**Crystals of space group Cm that contain phosphorus: mean nearest-neighbour distance and density**

The table below lists mean nearest-neighbour distance and density for 13 crystals of space group Cm that contain phosphorus, all calculated at the SevenNet-l3i5 level with SevenNet.

<table>
<tr><th>crystal</th><th>mean nearest-neighbour distance (Å)</th><th>density (g/cm³)</th></tr>
<tr><td>In7SbAs2P4</td><td>2.616</td><td>4.97</td></tr>
<tr><td>AlIn4As4P</td><td>2.577</td><td>4.90</td></tr>
<tr><td>Al3InSb2AsP</td><td>2.528</td><td>4.11</td></tr>
<tr><td>Al2GaInSb2AsP</td><td>2.527</td><td>4.45</td></tr>
<tr><td>GaIn4AsP4</td><td>2.518</td><td>4.67</td></tr>
<tr><td>Ga4Sb2AsP</td><td>2.474</td><td>5.10</td></tr>
<tr><td>Al7SbAs2P4</td><td>2.416</td><td>3.05</td></tr>
<tr><td>Ga7SbAs2P4</td><td>2.414</td><td>4.62</td></tr>
<tr><td>Ga3InP4</td><td>2.405</td><td>4.18</td></tr>
<tr><td>AlGa5P6</td><td>2.376</td><td>3.73</td></tr>
<tr><td>GaAlP2</td><td>2.375</td><td>3.17</td></tr>
<tr><td>Al2In4P3N3</td><td>2.144</td><td>4.81</td></tr>
<tr><td>Ga5As2PN2</td><td>2.131</td><td>5.28</td></tr>
</table>

No clear connection between density and mean nearest-neighbour distance appears in these results. For density, the range runs from 3.05 g/cm³ for Al7SbAs2P4 up to 5.28 g/cm³ for Ga5As2PN2. Of the crystals listed, 7 contain aluminium. Their mean density is 4.03 g/cm³, while the remaining ones average 4.80 g/cm³. These calculations leave open whether all the crystals can be made, and some are known only on paper.